**Crystals that contain arsenic: shear modulus, volume per atom and bulk modulus**

Calculations with PBE+D4, performed in CP2K 2026.2, provide the shear modulus, volume per atom and bulk modulus of the 13 crystals that contain arsenic gathered in the following table.

```
crystal            shear modulus (GPa)  volume per atom (Å³)  bulk modulus (GPa)
Al3AsP2 (Imm2)                      46                  21.1                  83
Al3AsP2 (I-4m2)                     46                  21.1                  83
Al2AsP (R3m)                        45                  21.5                  80
AlBBiAs (P3m1)                      48                  21.9                  72
Al3BSb2As2 (Amm2)                   40                  23.2                  70
InAs (Immm)                         28                  23.0                  69
Al6Sb2As3P (Cm)                     38                  24.4                  68
Al2InAs3 (P3m1)                     35                  24.7                  66
Al2SbAs (R3m)                       35                  26.0                  62
In3AsP2 (Imm2)                      29                  26.7                  61
AlInSbAs (Pmm2)                     27                  28.7                  54
As2Te2Se (R3m)                      32                  25.3                  51
As2Te3 (C2/m)                       25                  28.1                  35
```

Crystals with a larger volume per atom tend to have a lower bulk modulus. Among the departures from this tendency is In3AsP2. Its volume per atom of 26.7 Å³ exceeds the 25.3 Å³ of As2Te2Se, whereas its bulk modulus (61 GPa) is higher than the 51 GPa found for As2Te2Se.